Oxygen interstitials compared by maximum shift of a host atom, density of states near the Fermi level and defect formation energy

Using the unnamed code at the PBE+D3(BJ) level, we computed the maximum shift of a host atom, density of states near the Fermi level and defect formation energy of 6 oxygen interstitials. The table collects these results.

```
crystal  crystal structure                                                                     defect  max. shift of a host atom (Å)  DOS within 0.4 eV of the Fermi level (states/eV per atom)  defect formation energy (eV)
TaMo3S8               Pmm2                                           O interstitial, cell of 25 atoms                          0.335                                                        0.2                           0.1
PtTe2            CdI2 type                                           O interstitial, cell of 28 atoms                          0.372                                                        0.4                           0.1
SnO                 P4/nmm  O interstitial, +1.2% biaxial strain in the (001) plane, cell of 33 atoms                          0.410                                                        0.0                           1.1
TaMoSe4              P-6m2                                           O interstitial, cell of 25 atoms                          0.490                                                        0.2                          -0.9
TaSe2             P6_3/mmc                                           O interstitial, cell of 25 atoms                          0.522                                                        0.5                          -1.0
TiBr3                  R-3                                           O interstitial, cell of 33 atoms                          1.478                                                        0.5                          -1.9
```

In most cases, the crystal with the higher defect formation energy has the lower density of states near the Fermi level. Compare the O interstitial in PtTe2 with the O interstitial in TaMoSe4. Although the O interstitial in PtTe2 has the higher defect formation energy of the two (0.1 eV against -0.9 eV), its density of states near the Fermi level of 0.4 states/eV per atom is higher than the 0.2 states/eV per atom of the O interstitial in TaMoSe4.

The defects are neutral, and their energies are for atoms exchanged with the pure elements.